Results of a calculation of distance to the site's neighbours, substitution energy and change in volume per atom for point defects in crystals that contain silicon

The table below lists the distance to the site's neighbours, substitution energy and change in volume per atom of 13 point defects in crystals that contain silicon, all of which were calculated with MACE-MPA-0 in MACE.

```
crystal      crystal structure                      defect  mean distance to neighbours (Å)  substitution energy (eV)  change in volume (%)
ZrTiMoSi6                   P2   Y-doped, cell of 36 atoms                            2.803                       1.4                 1.211
YRh2Si2                 I4/mmm  Co-doped, cell of 25 atoms                            2.325                       0.9                -1.036
FeCoSi4                   R-3m  Ga-doped, cell of 24 atoms                            2.519                       2.2                 3.182
Y3SiBrN4                 P-43m  Hf-doped, cell of 36 atoms                            2.360                       0.4                -1.843
TaSiC2                  P6_3mc   N-doped, cell of 32 atoms                            1.995                      -1.4                -0.629
Ni2Pd2SiGe3                 Pm  Al-doped, cell of 32 atoms                            2.598                      -0.4                 0.479
SnSiO4                    P2_1   P-doped, cell of 24 atoms                            2.283                       4.6                -0.458
SiGe6                       Cm  Sb-doped, cell of 28 atoms                            2.633                       0.5                 1.630
Si5Ge7Sn2                 Imm2   B-doped, cell of 28 atoms                            2.175                       1.4                -2.552
Ti3PtSi4                    Pm  Sc-doped, cell of 32 atoms                            2.684                       0.1                 1.381
Cr3Si                    Pm-3n  Co-doped, cell of 32 atoms                            2.608                       0.4                -0.445
Ti8Si7Ge                  Pmmm  Al-doped, cell of 32 atoms                            2.765                       0.2                -0.147
Pt2Si3Sn2C3               P3m1   B-doped, cell of 40 atoms                            1.954                       0.5                 0.612
```

Sorting the crystals by distance to the site's neighbours does not bring their substitution energy into any recognizable order. The calculated substitution energy reaches its largest value for P-doped SnSiO4, namely 4.6 eV, and its smallest for N-doped TaSiC2, namely -1.4 eV.

The defect energies are for neutral defects, with atoms exchanged against the pure elements.